The table holds calculated minimum direct gaps. It covers 8 crystals that contain hafnium. The calculations used GLLB-SC in GPAW. A relaxation with PBE preceded these calculations. The mean atomic mass is taken directly from the formula.

| crystal | structure | minimum direct gap (eV) | mean atomic mass (u) |
|---|---|---|---|
| HfTiO4 | Pmma | 4.24 | 48 |
| HfTiPb2S6 | Pmm2 | 1.96 | 83 |
| SrHfO3 | I4/mcm | 7.16 | 63 |
| SrHfO3 | Cmcm | 7.04 | 63 |
| ZrHf3O8 | Cmmm | 6.75 | 63 |
| HfSi3O8 | P3 | 9.43 | 33 |
| HfPbSO2 | P4/mmm | 2.77 | 90 |
| HfSiO4 | R-3m | 8.07 | 45 |

The largest minimum direct gap belongs to HfSi3O8, at 9.43 eV. The smallest minimum direct gap belongs to HfTiPb2S6, at 1.96 eV. As a rule, the mean atomic mass is lower where the minimum direct gap is larger. The rule is not strict. Compare SrHfO3 (I4/mcm) and HfTiO4. The minimum direct gap of SrHfO3 (I4/mcm) is larger: 7.16 eV against 4.24 eV. But its mean atomic mass is higher: 63 u against 48 u.